Computed interlayer binding energy and mean nearest-neighbour distance for sheets that contain tellurium

The table below lists the interlayer binding energy and mean nearest-neighbour distance of 7 sheets that contain tellurium, as calculated with PET-MAD-S 1.6+D3(BJ) in UPET 0.3.1.

| crystal | form | binding energy of the two layers (J/m²) | mean nearest-neighbour distance (Å) |
|---|---|---|---|
| Sb2TeSe2 | turned 180°, Se over Sb | 0.3489 | 2.902 |
| SbAsTeSe2 | parallel, Se over As | 0.3444 | 2.771 |
| BiSbTeSe2 | parallel, Se over Sb | 0.3240 | 2.891 |
| Sc2Te2Se | parallel, Te over Sc | 0.3233 | 2.784 |
| Bi2Te2S | turned 180°, Te over S | 0.3152 | 3.012 |
| BiSbTe3 | turned 180°, Te over a deeper Te | 0.3148 | 3.051 |
| Bi2Te2Se | parallel, Te over Te | 0.1837 | 3.049 |

Crystals with a larger mean nearest-neighbour distance tended to have a lower interlayer binding energy. This tendency did not hold for Sb2TeSe2 and Sc2Te2Se. Although Sb2TeSe2 had the larger mean nearest-neighbour distance (2.902 Å against 2.784 Å), its interlayer binding energy of 0.3489 J/m² was higher than the 0.3233 J/m² of Sc2Te2Se. The highest interlayer binding energy in the table was that of Sb2TeSe2 (0.3489 J/m²), and the lowest was that of Bi2Te2Se (0.1837 J/m²). With almost the same mean nearest-neighbour distance (3.051 Å against 3.049 Å), BiSbTe3 and Bi2Te2Se still differed markedly in interlayer binding energy (0.3148 J/m² against 0.1837 J/m²).